The mean nearest-neighbour distance, transverse speed of sound and bulk modulus of 11 crystals of space group Fmmm are collected here. Each value is the result of a calculation with MACE-MPA-0 in MACE.

```
crystal	mean nearest-neighbour distance (Å)	transverse speed of sound (km/s)	bulk modulus (GPa)
Ta2VAl9	2.63	4.1	151
MnFe4Co6Ni4Pd	2.51	3.0	163
Ba2Hf2S3O3	2.43	2.9	91
Nb2W3	2.77	2.7	294
Nb2Re	2.71	2.6	266
ScTaFe	2.62	2.0	130
HfGeO4	1.81	1.9	77
MnSnBi	2.90	1.8	52
Cs3Rb3Br2O2	3.06	1.7	19
Pd2SeO	2.23	1.6	101
CsSnPbBr5	2.99	1.1	10
```

The transverse speed of sound ranges from 1.1 km/s for CsSnPbBr5 to 4.1 km/s for Ta2VAl9. In most pairs of crystals, the one with the higher bulk modulus also has the higher transverse speed of sound. Not every crystal fits. Nb2W3 has the higher bulk modulus (294 GPa, against 151 GPa for Ta2VAl9) but the lower transverse speed of sound (2.7 km/s, against 4.1 km/s). Nb2Re and Ba2Hf2S3O3 form a further exception. For Nb2Re the bulk modulus is 266 GPa and for Ba2Hf2S3O3 it is 91 GPa, so Nb2Re has the higher bulk modulus. Even so, the transverse speed of sound of Nb2Re, 2.6 km/s, is lower than that of Ba2Hf2S3O3, 2.9 km/s.